**Calculated extinction coefficient at 193 nm and refractive index at 589 nm of crystals that contain tellurium**

For 6 crystals that contain tellurium, the extinction coefficient at 193 nm and refractive index at 589 nm given below were calculated with r2SCAN (shifted to the HSE12 gap) in VASP 6.6.1.

```
crystal	structure	extinction coefficient at 193 nm	refractive index at 589 nm
Al2TeSeS	Cc	1.95	2.41
Al3GaTe2Se2S2	P1	1.86	2.43
AlGaTeSeS	Cc	1.85	2.48
AlGa3Te2Se2S2	P1	1.83	2.56
Ga2TeSeS	Cc	1.83	2.60
Cu2HgGeTeS3	Cm	1.73	3.33
```

No crystal in the table exceeds Cu2HgGeTeS3 in refractive index at 589 nm, at 3.33, and none falls below Al2TeSeS, at 2.41. The extinction coefficient at 193 nm broadly decreases as the refractive index at 589 nm increases across the table.